### Computed formation energy and density of states near the Fermi level for a set of crystals that contain cadmium

In what follows, 9 crystals that contain cadmium are compared by their formation energy and density of states near the Fermi level, all calculated with r2SCAN in the unnamed code.

```json
[
  {"crystal": "Zn2CdTe2O", "structure": "Cm", "formation energy (eV/atom)": -0.692, "DOS within 0.2 eV of the Fermi level (states/eV per atom)": 0.040},
  {"crystal": "Cd2SnSe3", "structure": "P-3m1", "formation energy (eV/atom)": -0.579, "DOS within 0.2 eV of the Fermi level (states/eV per atom)": 0.059},
  {"crystal": "CdCuPb2O4", "structure": "P4/mmm", "formation energy (eV/atom)": -0.863, "DOS within 0.2 eV of the Fermi level (states/eV per atom)": 0.103},
  {"crystal": "Cd2SnPbS4", "structure": "Cmmm", "formation energy (eV/atom)": -0.593, "DOS within 0.2 eV of the Fermi level (states/eV per atom)": 0.136},
  {"crystal": "CdAg", "structure": "CsCl type", "formation energy (eV/atom)": -0.064, "DOS within 0.2 eV of the Fermi level (states/eV per atom)": 0.245},
  {"crystal": "CdAg5Ge2", "structure": "Pmm2", "formation energy (eV/atom)": 0.123, "DOS within 0.2 eV of the Fermi level (states/eV per atom)": 0.250},
  {"crystal": "Li5Cd2", "structure": "R-3m", "formation energy (eV/atom)": -0.184, "DOS within 0.2 eV of the Fermi level (states/eV per atom)": 0.412},
  {"crystal": "CdAs", "structure": "NiAs type", "formation energy (eV/atom)": 0.120, "DOS within 0.2 eV of the Fermi level (states/eV per atom)": 0.557},
  {"crystal": "LaCd2Ru2B", "structure": "P4/mmm", "formation energy (eV/atom)": -0.191, "DOS within 0.2 eV of the Fermi level (states/eV per atom)": 0.616}
]
```

Where the density of states near the Fermi level is higher, the formation energy is usually higher too. An exception appears with LaCd2Ru2B and CdAg5Ge2. Although LaCd2Ru2B has the higher density of states near the Fermi level (0.616 states/eV per atom against 0.250 states/eV per atom), its formation energy of −0.191 eV/atom is lower than the 0.123 eV/atom of CdAg5Ge2.